We calculated the lattice parameter a and density of states near the Fermi level of 11 crystals of space group P31m with PBEsol, using VASP 6.6.1, and collected the results in the table below.

| crystal | a (Å) | DOS within 0.2 eV of the Fermi level (states/eV per atom) |
|---|---|---|
| Pt6Si2Ge | 6.6119 | 0.184 |
| NiBi2 | 6.2565 | 0.432 |
| TiOsSb | 6.5564 | 0.578 |
| Pd3TeSe5 | 6.5896 | 0.401 |
| ZrMoC | 5.4056 | 0.619 |
| PdBi2 | 6.5363 | 0.425 |
| AlMoC | 5.1655 | 0.651 |
| PtBi2 | 6.5671 | 0.387 |
| TaNbN | 5.2625 | 0.362 |
| HfMoC | 5.3792 | 0.580 |
| Pt3TeSe5 | 6.6016 | 0.293 |

AlMoC has the highest density of states near the Fermi level in the table, at 0.651 states/eV per atom. Pt6Si2Ge has the lowest density of states near the Fermi level, at 0.184 states/eV per atom. The lattice parameter a mostly goes down as the density of states near the Fermi level goes up.

TiOsSb and TaNbN go against this. TiOsSb has the higher density of states near the Fermi level (0.578 states/eV per atom against 0.362 states/eV per atom), yet its lattice parameter a is larger (6.5564 Å against 5.2625 Å). Along NiBi2 0.432 states/eV per atom, PdBi2 0.425 states/eV per atom, PtBi2 0.387 states/eV per atom, where only one element changes down its group, the density of states near the Fermi level drops step by step. Crystals that contain molybdenum (3 of them) average 0.617 states/eV per atom in density of states near the Fermi level, against 0.383 states/eV per atom for the remainder.